**Calculated maximum gap near the Fermi level and distance to the site's neighbours of point defects in crystals that contain germanium**

The table below lists the maximum gap near the Fermi level and distance to the site's neighbours of 7 point defects in crystals that contain germanium, calculated with r2SCAN+rVV10 in VASP.

\begin{tabular}{lrrrr}
\hline
crystal & crystal structure & defect & max. gap near the Fermi level (eV) & mean distance to neighbours (Å) \\
\hline
Ge3F8 & P2\_1/c & 16.7\% P & 2.7 & 1.62 \\
PdGeS3 & C2/m & 25\% Pt & 1.3 & 2.33 \\
Sc2Ge2Te5 & P-3m1 & Sb-doped, cell of 36 atoms & 0.6 & 2.86 \\
GeSb2Se4 & – & As-doped, sheet, cell of 28 atoms & 0.6 & 2.71 \\
Ge2Sb2Te5 & P-3m1 & 5\% Cl & 0.4 & 2.97 \\
GeSb2Te2Se2 & R3m & Cl-doped, cell of 28 atoms & 0.4 & 3.07 \\
GeSb2Te4 & R3m & Y-doped, cell of 28 atoms & 0.3 & 3.06 \\
\hline
\end{tabular}

Where maximum gap near the Fermi level is larger, distance to the site's neighbours is usually smaller. Against the tendency, Cl-doped GeSb2Te2Se2 shows a larger maximum gap near the Fermi level than Y-doped GeSb2Te4 (0.4 eV vs. 0.3 eV), while its distance to the site's neighbours is larger (3.07 Å vs. 3.06 Å).